**Films with (110) faces that contain antimony: mean nearest-neighbour distance, work function and density of states near the Fermi level**

Below are 7 films with (110) faces that contain antimony. We calculated their mean nearest-neighbour distance, work function and density of states near the Fermi level with r2SCAN, using the unnamed code.

| crystal | crystal structure | film | mean nearest-neighbour distance (Å) | work function (eV) | DOS within 0.2 eV of the Fermi level (states/eV per atom) |
|---|---|---|---|---|---|
| Ti10Ta5Bi3Sb2(110) | – | 12 Å, Sb at the surface | 2.80 | 4.261 | 0.79 |
| InAu3Sb2(110) | I4/mmm | 11.2 Å | 2.76 | 4.679 | 0.44 |
| SrCu2Sb2(110) | P4/nmm | 4.5 Å | 2.67 | 3.927 | 0.37 |
| Li2PtSb(110) | F-43m | 13.5 Å | 2.64 | 4.102 | 0.33 |
| MnRhSb(110) | half-Heusler | 6.4 Å | 2.58 | 4.388 | 0.59 |
| Cu7Sb2(110) | – | 11 Å, Sb at the surface | 2.52 | 4.062 | 0.29 |
| NbSbO2(110) | – | 8 Å, Sb at the surface | 2.06 | 3.372 | 0.31 |

Crystals with a higher density of states near the Fermi level tend to have a larger work function as well. Take Ti10Ta5Bi3Sb2(110) and InAu3Sb2(110). The density of states near the Fermi level of Ti10Ta5Bi3Sb2(110) is higher (0.79 states/eV per atom vs. 0.44 states/eV per atom), but its work function is smaller (4.261 eV vs. 4.679 eV). This goes against the trend.